# Table of minimum direct gap, electron affinity and ionisation energy for films that contain hafnium

SIESTA calculations with PBEsol gave the minimum direct gap, electron affinity and ionisation energy of the 10 films that contain hafnium tabulated below. Geometries come from a prior relaxation with PBE.

\begin{tabular}{lrrrrr}
\hline
crystal & crystal structure & film & minimum direct gap (eV) & electron affinity (eV) & ionisation energy (eV) \\
\hline
HfO2(101) & P4\_2/nmc & 11.9 Å & 4.2 & 2.68 & 6.8 \\
SrHfO3(100) & I4/mcm & 11.6 Å & 3.9 & 1.87 & 5.8 \\
KLaHf2O6(100) & Imm2 & 5.9 Å & 3.9 & 1.56 & 5.2 \\
HfGeO4(001) & I4\_1/a & 8.0 Å & 3.6 & 3.99 & 7.4 \\
ZrHfO4(100) & Pmmn & 7.2 Å & 3.6 & 2.35 & 5.9 \\
Y2HfO5(001) & Cmcm & 5.4 Å & 3.2 & 0.96 & 3.9 \\
Sr2HfSnO6(100) & I4/m & 11.5 Å & 2.6 & 3.24 & 5.8 \\
HfSnO4(010) & Cmmm & 13.8 Å & 1.6 & 5.72 & 7.2 \\
HfSiO4(010) & Cmmm & 9.8 Å & 1.0 & 5.82 & 6.8 \\
HfTiS4(010) & Pc & 17.9 Å & 0.4 & 5.35 & 5.8 \\
\hline
\end{tabular}

HfGeO4(001) has the highest ionisation energy in the table (7.4 eV), Y2HfO5(001) the lowest ionisation energy (3.9 eV). Crystals with a higher ionisation energy mostly have a larger electron affinity. HfO2(101) and HfTiS4(010) run against the tendency. HfO2(101) has the higher ionisation energy, 6.8 eV against 5.8 eV, yet the smaller electron affinity, 2.68 eV against 5.35 eV. Another exception concerns HfGeO4(001), whose ionisation energy of 7.4 eV is higher than the 6.8 eV of HfSiO4(010), but whose electron affinity of 3.99 eV is smaller than the 5.82 eV of HfSiO4(010). ZrHfO4(100) and HfTiS4(010) are close in ionisation energy, at 5.9 eV and 5.8 eV, yet far apart in electron affinity, at 2.35 eV and 5.35 eV.